Fermi velocities of crystals that contain carbon

The table below lists the Fermi velocities of 13 crystals that contain carbon, as calculated with LAK in VASP 6.6.1. The column for mean atomic mass follows from the formula of each crystal and does not depend on the calculations.

```
crystal,structure,mean Fermi velocity (×10⁵ m/s),mean atomic mass (u)
ZrNbCN,R3m,6.314,52.54
Nb2CN,P-3m1,4.201,52.96
HfTaC2,P4/mmm,8.921,95.87
TiNbC2,R-3m,6.430,41.20
TiVC2,R-3m,4.281,30.71
TaC,NiAs type,5.419,96.48
HfTaC2,P-6m2,3.896,95.87
TaMoCN,R3m,5.727,75.73
NbC,rock salt,8.414,52.46
VWCS,R3m,3.040,69.71
VWCN,R3m,4.551,65.20
TiTaC2,R-3m,7.225,63.21
ZrHfCN,R3m,8.735,73.93
```

The Fermi velocity ranges from 3.040 ×10⁵ m/s for VWCS to 8.921 ×10⁵ m/s for HfTaC2 (P4/mmm). Knowing the Fermi velocity of a crystal in the table gives little indication of its mean atomic mass. The 3 crystals that contain vanadium have a mean Fermi velocity of 3.957 ×10⁵ m/s, compared with 6.528 ×10⁵ m/s for the others. A steady rise in the Fermi velocity is seen down the group in the series TiVC2 4.281 ×10⁵ m/s, TiNbC2 6.430 ×10⁵ m/s, TiTaC2 7.225 ×10⁵ m/s. Calculations of this kind do not show whether all of these crystals can be made, and some of them exist only on paper.